## Shear modulus, formation energy and elastic constant C13 in crystals that contain gallium

For this comparison I took 13 crystals that contain gallium and calculated their shear modulus, formation energy and elastic constant C13 with SevenNet-l3i5, using SevenNet 0.13.0. Unlike the other values, the mean atomic mass comes straight from the chemical formula.

```
crystal	structure	shear modulus (GPa)	formation energy (eV/atom)	C13 (GPa)	mean atomic mass (u)
GaAlN2	P4/mmm	122.0	-0.600	205.60	31.2
Mg3GaInO6	R3m	51.1	-2.239	84.87	32.1
Zn2Ga2O5	P6_3/mmc	45.8	-1.629	102.06	38.9
Al2Ga5BiO12	R3	70.3	-1.963	93.17	40.2
Y2ScGaN4	I4/mmm	96.3	-1.212	120.48	43.6
Al2Ga3AsP4	R3m	38.4	-0.492	39.38	46.2
YGaCu2S4	I-4	13.0	-0.870	58.24	51.7
Al2Ga4As3P3	P3m1	33.3	-0.434	35.14	54.2
Ga2InBiO6	R3	52.6	-1.542	96.66	55.9
AlGa3As2P2	P-4m2	35.3	-0.440	53.04	56.0
GaFe6Sn	P-6m2	43.7	-0.091	87.76	65.4
Sr6GaBiO2	P4/mmm	17.8	-1.442	16.03	83.6
GaIn3Sb2As2	R3m	16.6	-0.161	26.65	100.9
```

Crystals with a higher elastic constant C13 mostly turn out to have a higher shear modulus as well. The tendency does not hold for YGaCu2S4 compared with Al2Ga4As3P3. Although the elastic constant C13 of YGaCu2S4 is higher (58.24 GPa against 35.14 GPa), its shear modulus, 13.0 GPa, is lower than the 33.3 GPa of Al2Ga4As3P3. Of all the crystals in the table, GaAlN2 has the highest shear modulus, 122.0 GPa. The lowest shear modulus, 13.0 GPa, belongs to YGaCu2S4.